**Results for crystals of space group C2/m: formation energy, mean nearest-neighbour distance and density**

The formation energy, mean nearest-neighbour distance and density of 12 crystals of space group C2/m were computed in SIESTA 5.4.2 at the LDA level and are listed here. The mean atomic mass is not a calculated result but follows from the formula.

```
crystal,formation energy (eV/atom),mean nearest-neighbour distance (Å),mean atomic mass (u),density (g/cm³)
Hf2SiGeO8,-3.1486,1.86,48.8,7.850
SiGePb2O8,-1.6456,1.88,53.6,7.990
Cd2HgF6,-2.2837,2.30,59.9,7.764
Cs5KCl6,-2.3205,3.35,76.4,4.166
RuSe4,-0.1589,2.45,83.4,6.758
TaNbP2,-0.6527,2.43,84.0,8.812
GeSnSe4,-0.2464,2.63,84.5,6.035
Ta3NbC4,-0.7160,2.20,85.5,13.172
Li3Os4Si3,-0.1102,2.39,86.6,12.127
AlGaHgSe2,-0.3822,2.67,91.0,5.892
Hf3SiSe8,-0.9467,2.55,99.6,7.221
ScSbTe2Se,-0.7886,2.83,100.2,6.012
```

Crystals with a higher density mostly have a smaller mean nearest-neighbour distance. Li3Os4Si3 and Hf2SiGeO8 run against this tendency: Li3Os4Si3 has the higher density (12.127 g/cm³ against 7.850 g/cm³), yet its mean nearest-neighbour distance is larger, 2.39 Å against 1.86 Å.

LDA typically underestimates volumes slightly. The densities are therefore slightly too high.